# Crystals of three elements, calculated mean nearest-neighbour distance, refractive index, minimum direct gap and birefringence

Below are mean nearest-neighbour distance, refractive index, minimum direct gap and birefringence for 7 crystals of three elements. These are calculated values, obtained with PBE in Quantum ESPRESSO 7.5.

```
crystal,mean nearest-neighbour distance (Å),long-wavelength refractive index,minimum direct gap (eV),"birefringence, extraordinary less ordinary index"
SrHfO3 (I4/mcm),2.199,2.1,4.251,0.03
BaClF (P4/nmm),2.871,1.7,5.466,-0.01
Sr3CaF8 (Pm-3m),2.460,1.5,6.752,0.00
Cs2BrF (P4/mmm),3.455,1.7,4.406,0.00
TiGeO3 (P4mm),1.916,2.4,2.695,-0.03
LiScF4 (R-3m),2.120,1.6,6.055,0.03
CaBi2O4 (R3m),2.315,2.4,2.168,-0.11
```

Of all crystals listed, Sr3CaF8 has the largest minimum direct gap (6.752 eV) and CaBi2O4 the smallest (2.168 eV). A higher refractive index tends to go with a smaller minimum direct gap. This is a tendency, not a strict rule. Splitting the table, the 3 crystals that contain oxygen average 3.038 eV in minimum direct gap. The others average 5.670 eV.